## Films with (111) faces: mean nearest-neighbour distance and surface energy

Each row is one of 12 films with (111) faces. The columns give the mean nearest-neighbour distance and surface energy. These are calculated values, obtained with PET-OMat-S in UPET.

```
crystal     crystal structure    film  mean nearest-neighbour distance (Å)  surface energy (J/m²)
Ag2O(111)               Pn-3m   5.4 Å                               2.0806                   0.48
NiSi2(111)           fluorite  18.7 Å                               2.3323                   1.10
Fe(111)                   bcc   6.6 Å                               2.3827                   2.78
MnNi3(111)         Cu3Au type   4.0 Å                               2.4550                   2.01
Ni3Cu(111)         Cu3Au type   6.0 Å                               2.4666                   1.91
FeNi3(111)         Cu3Au type   6.1 Å                               2.4716                   2.11
Cu(111)                   fcc  22.7 Å                               2.5516                   1.42
Ag2Ru(111)       antifluorite   7.2 Å                               2.6315                   0.77
FePd3(111)         Cu3Au type   6.7 Å                               2.6842                   1.46
NiW3(111)          Cu3Au type  11.2 Å                               2.7092                   2.72
ScAl3(111)         Cu3Au type   9.4 Å                               2.8695                   1.13
AgSn2(111)           fluorite   7.9 Å                               2.8957                   0.34
```

The highest surface energy belongs to Fe(111) (2.78 J/m²). The lowest surface energy belongs to AgSn2(111) (0.34 J/m²). Knowing the mean nearest-neighbour distance of a crystal here does not help predict its surface energy.

The mean nearest-neighbour distance is almost equal for FePd3(111) and NiW3(111), at 2.6842 Å and 2.7092 Å. The surface energy is not: 1.46 J/m² for FePd3(111), 2.72 J/m² for NiW3(111). Of the crystals listed, 3 contain silver. On average their surface energy is 0.53 J/m². The other crystals average 1.85 J/m².